For 8 crystals of space group I4/mmm, the density of states near the Fermi level and maximum atomic spin moment were calculated with PBEsol using SIESTA, and the results are given below. The geometries are those obtained from an earlier relaxation with PBE. The mean atomic mass listed in the table follows from the formula of each crystal rather than from the computed results.

```
crystal    DOS within 0.2 eV of the Fermi level (states/eV per atom)  max. spin moment of an atom (μB)  mean atomic mass (u)
SrMnPb2                                                        0.758                             3.906                   139
Fe2Pd3Pt2                                                      1.291                             2.907                   117
Fe2Co3Pt2                                                      1.058                             2.790                    97
AlCo2Cu2                                                       1.090                             0.703                    54
Mn3Fe2                                                         1.180                             2.174                    55
Co3Pd2Pt2                                                      1.158                             1.865                   111
BaMnPb2                                                        0.804                             3.991                   152
LaMn2Ge2                                                       0.681                             2.182                    79
```

Of all entries, BaMnPb2 has the largest maximum atomic spin moment, at 3.991 μB, and AlCo2Cu2 the smallest, at 0.703 μB. In general, a higher mean atomic mass goes with a larger maximum atomic spin moment in this table, although the relation does not hold for every pair. One deviation is found for Co3Pd2Pt2 and LaMn2Ge2. The mean atomic mass is 111 u for Co3Pd2Pt2 and 79 u for LaMn2Ge2, while the maximum atomic spin moment is 1.865 μB and 2.182 μB, so the maximum atomic spin moment of Co3Pd2Pt2 is smaller despite its higher mean atomic mass. AlCo2Cu2 and Mn3Fe2 have nearly the same mean atomic mass (54 u and 55 u), but clearly different values of the maximum atomic spin moment (0.703 μB and 2.174 μB).